Effective electron mass and minimum direct gap for a set of crystals that contain copper

All values in the table below are results of calculations with PBE in Quantum ESPRESSO 7.5. They give the effective electron mass and minimum direct gap of 7 crystals that contain copper. The structures used here are those obtained earlier by relaxation with PBEsol.

| crystal | structure | electron mass (mₑ) | minimum direct gap (eV) |
|---|---|---|---|
| AlIn2Cu3O6 | C2/m | 0.54 | 1.34 |
| AlGaCu2O4 | P-3m1 | 0.56 | 2.20 |
| AlCuS2 | I-42d | 0.21 | 1.79 |
| CuRhO2 | R-3m | 0.55 | 1.09 |
| CuScO2 | P6_3/mmc | 1.01 | 2.34 |
| AlCuO2 | P6_3/mmc | 0.68 | 2.52 |
| NaLi2CuS2 | P-6m2 | 0.13 | 0.57 |

The effective electron mass and the minimum direct gap tend to rise together across the table. The tendency does not hold for CuRhO2 and AlCuS2. With an effective electron mass of 0.55 mₑ, CuRhO2 exceeds AlCuS2 (0.21 mₑ), but the minimum direct gap of CuRhO2, 1.09 eV, is smaller than that of AlCuS2, 1.79 eV.